# Calculated mean nearest-neighbour distance and maximum zone-centre phonon frequency without LO shift for crystals that contain indium

Using r2SCAN in the unnamed plane-wave code, we computed the mean nearest-neighbour distance and maximum zone-centre phonon frequency without LO shift of 6 crystals that contain indium. The table summarizes these results.

```
crystal            mean nearest-neighbour distance (Å)  max. phonon at Γ, no LO shift (cm⁻¹)
InBP2 (P-4m2)                                     2.18                                   645
BaInBO3F2 (P-62c)                                 1.84                                  1280
GaIn2AsN2 (Imm2)                                  2.11                                   571
Al2GaInO6 (R3)                                    1.90                                   705
GaIn3As4 (R3m)                                    2.57                                   253
Y3In2N5 (R-3m)                                    2.39                                   584
```

A larger mean nearest-neighbour distance usually goes with a lower maximum zone-centre phonon frequency without LO shift in this set. InBP2 and GaIn2AsN2 run against this trend. InBP2 has the larger mean nearest-neighbour distance (2.18 Å against 2.11 Å). Yet its maximum zone-centre phonon frequency without LO shift is higher (645 cm⁻¹ against 571 cm⁻¹). The mean nearest-neighbour distance spans from 1.84 Å for BaInBO3F2 to 2.57 Å for GaIn3As4.